## Worked example: effective hole mass, band gap, volume per atom and effective electron mass of crystals that contain silver

Below you will find 6 crystals that contain silver, together with their effective hole mass, band gap, volume per atom and effective electron mass. These numbers were calculated using VASP 6.6.1 and SCAN+rVV10.

| crystal | structure | hole mass (mₑ) | band gap (eV) | volume per atom (Å³) | electron mass (mₑ) |
|---|---|---|---|---|---|
| Ag2WO4 | spinel | 2.40 | 1.886 | 14.292 | 0.590 |
| Ag4WMoO8 | F-43m | 2.34 | 2.062 | 14.170 | 0.662 |
| TaAgO3 | cubic perovskite | 1.60 | 2.199 | 12.288 | 0.349 |
| CuAg2PS4 | I-4 | 0.86 | 1.556 | 19.420 | 0.228 |
| InAg2BSe4 | I-4 | 0.65 | 0.879 | 23.003 | 0.107 |
| CdAg2SiTe4 | I-42m | 0.16 | 0.486 | 30.608 | 0.066 |

The largest volume per atom in this table is that of CdAg2SiTe4, 30.608 Å³, while the smallest is that of TaAgO3, 12.288 Å³. Without a single exception, ranking the crystals by volume per atom turns the ranking by band gap upside down.